### Computed density of states near the Fermi level, substitution energy, distance to the site's neighbours and change in volume per atom for a set of point defects in crystals that contain tantalum

Table 1 gives calculated values of density of states near the Fermi level, substitution energy, distance to the site's neighbours and change in volume per atom for 7 point defects in crystals that contain tantalum. The calculations used r2SCAN and were run in the unnamed code.

| crystal | crystal structure | defect | DOS within 0.4 eV of the Fermi level (states/eV per atom) | substitution energy (eV) | mean distance to neighbours (Å) | change in volume (%) |
|---|---|---|---|---|---|---|
| TaMoN2 | P-3m1 | V-doped, cell of 32 atoms | 0.41 | -1.2 | 2.152 | -0.7 |
| TaNbN2 | P-6m2 | C-doped, cell of 48 atoms | 0.20 | 1.1 | 2.199 | 0.1 |
| TaWC | P3m1 | O-doped, cell of 27 atoms | 0.38 | 0.0 | 2.240 | 0.3 |
| Ti3Ta3Al2C4 | P-3m1 | Nb-doped, cell of 48 atoms | 0.30 | 0.1 | 2.242 | 0.1 |
| TaAlCo2 | Heusler | Ir-doped, cell of 32 atoms | 0.20 | -0.7 | 2.626 | 1.3 |
| Ta3Ru5B2 | P4/mbm | Hf-doped, cell of 40 atoms | 0.18 | -0.3 | 2.653 | 0.4 |
| TiTaSi4 | Amm2 | Sc-doped, cell of 30 atoms | 0.35 | 0.0 | 2.698 | 1.4 |

- At 2.698 Å, the distance to the site's neighbours of Sc-doped TiTaSi4 is the largest in the set. At 2.152 Å, that of V-doped TaMoN2 is the smallest.
- Crystals with a larger change in volume per atom tend to have a larger distance to the site's neighbours.
- O-doped TaWC runs against this tendency when compared with Nb-doped Ti3Ta3Al2C4. Its change in volume per atom is larger, with 0.3 % as opposed to 0.1 %. Its distance to the site's neighbours, however, is smaller, with 2.240 Å as opposed to 2.242 Å.